Computed band gap and density in crystals of space group P4/mmm that contain iodine

This table gives calculated values of the band gap and density for 8 crystals of space group P4/mmm that contain iodine. The calculations used PBE as implemented in VASP 6.6.1.

```
crystal    band gap (eV)  density (g/cm³)
NaYBiI              0.00              5.7
LiCuI2              0.00              5.4
Cs2ScAuI6           0.00              4.8
Cs2GaAuI6           0.00              5.3
NaSnIBr2            0.22              3.4
YBi2IO4             1.34              7.7
CsTlI2              2.74              5.5
Na2ICl              4.03              2.9
```

Knowing the band gap of a crystal in this table says little about its density. Of the crystals listed, 3 contain sodium. Their mean density is 4.0 g/cm³, while that of the others is 5.7 g/cm³.